The minimum direct gap, effective hole mass and effective electron mass of sheets that contain tellurium from calculation

The table lists the minimum direct gap, effective hole mass and effective electron mass of 11 sheets that contain tellurium. All values were calculated with PBE+D3(BJ) in the unnamed plane-wave code.

```
crystal               form  minimum direct gap (eV)  hole mass (mₑ)  electron mass (mₑ)
Ga3In3TeSe5       2 layers                    1.184            3.18                0.15
Bi3SbTe5Se        2 layers                    0.506            0.28                0.10
In2TeSe       single layer                    1.155            0.22                0.18
BiSbTe3           2 layers                    0.498            0.24                0.09
ZrGeTe4       single layer                    0.705            0.18                0.44
InBi2SbTe4S2      3 layers                    0.554            0.34                0.14
ScSbTe3       single layer                    0.841            0.36                0.28
GaTeCl            2 layers                    2.269            0.28                0.32
As2Te3        single layer                    0.855            0.29                0.10
Bi2Sb2Te5Se       3 layers                    0.319            0.75                0.09
Bi3SbTe3Se3       2 layers                    0.490            0.24                0.10
```

Crystals with a larger minimum direct gap mostly have a larger effective electron mass as well. Ga3In3TeSe5 and ZrGeTe4 go against this tendency. Ga3In3TeSe5 has the larger minimum direct gap, 1.184 eV against 0.705 eV. Yet its effective electron mass is smaller, 0.15 mₑ against 0.44 mₑ. The tendency also fails for As2Te3 relative to InBi2SbTe4S2. Here As2Te3 is the crystal with the larger minimum direct gap, 0.855 eV as opposed to 0.554 eV. Its effective electron mass, however, is smaller than that of InBi2SbTe4S2, with 0.10 mₑ as opposed to 0.14 mₑ.